Crystals that contain lead compared by density and volume per atom

Calculations with SevenNet-l3i5 in SevenNet 0.13.0 give the density and volume per atom shown here. The set holds 20 crystals that contain lead. One column is different. The mean atomic mass comes from the formula, not from the calculations.

```
crystal     structure  density (g/cm³)  volume per atom (Å³)  mean atomic mass (u)
RhPb2          I4/mcm           12.441                23.016                 172.4
HfPbO3             Cm            9.841                14.636                  86.7
Fe2Sn3Pb         Fmm2            9.278                20.136                 112.5
TiTaPb2O6      P4/mmm            9.271                13.239                  73.9
ZrTaPb2O6      P4/mmm            9.070                14.327                  78.3
CoPb2TeO6       Fm-3m            8.724                13.266                  69.7
ZrRuPb2O6       Fm-3m            8.531                13.678                  70.3
ZrTiPb2O6      P4/mmm            7.817                13.797                  64.9
Pb2SeS         P4/mmm            7.635                28.570                 131.4
BaSrPb2O6        Imm2            7.619                16.026                  73.5
BaTi2PbO6      P4/mmm            6.940                12.831                  53.6
Zr2SnPbO6        Pmm2            6.630                15.137                  60.4
Sr3Cu2PbO6         C2            6.375                15.045                  57.8
PbSnS2         P4/mmm            6.232                25.979                  97.5
Si2PbN4            Cc            6.216                12.188                  45.6
Ga2PbO4          Ama2            6.167                15.797                  58.7
Si5PbN8          R-3m            5.634                 9.677                  32.8
Ca2PbO4        I4/mmm            5.338                15.614                  50.2
CdPbS2           P3m1            5.161                30.865                  95.9
Cs2SnPbBr6     I4/mmm            4.210                42.246                 107.1
```

The largest volume per atom belongs to Cs2SnPbBr6 (42.246 Å³). The smallest volume per atom belongs to Si5PbN8 (9.677 Å³). As a rule, a higher mean atomic mass goes with a larger volume per atom. Some crystals may not follow it. Take TiTaPb2O6 and Ca2PbO4. TiTaPb2O6 has the higher mean atomic mass, 73.9 u against 50.2 u. But its volume per atom is smaller, 13.239 Å³ against 15.614 Å³. The 3 crystals that contain sulfur have a mean volume per atom of 28.471 Å³. The others average 16.509 Å³.

A caution: some of these crystals exist only on paper. Calculations of this kind do not show which ones can be made.